A table of minimum direct gaps for crystals of space group C2/m

Using SCAN in VASP, we calculated the minimum direct gaps of 6 crystals of space group C2/m, and the results are listed below. Structure relaxation was done separately, with LDA, ahead of the calculations reported here. Mean atomic mass needs no calculation of the crystal. It is fixed by the formula.

```
crystal,minimum direct gap (eV),mean atomic mass (u)
La2AlGaSe6,0.60,85
Pb4Te2SeS,0.63,149
La2AlGaS6,1.06,57
AlGaO3,4.11,29
La2AlGaO6,4.60,47
BaCO3,4.85,39
```

Crystals with a higher mean atomic mass tend to have a smaller minimum direct gap, though there are exceptions. Exceptions exist. Take Pb4Te2SeS: its mean atomic mass, 149 u, is higher than that of La2AlGaSe6, 85 u. Yet its minimum direct gap, 0.63 eV, is larger than that of La2AlGaSe6, 0.60 eV. The series La2AlGaO6 4.60 eV, La2AlGaS6 1.06 eV, La2AlGaSe6 0.60 eV swaps a single element for the next one down the same group, and the minimum direct gap goes down each time. The largest minimum direct gap in the table belongs to BaCO3 (4.85 eV). The smallest minimum direct gap belongs to La2AlGaSe6 (0.60 eV).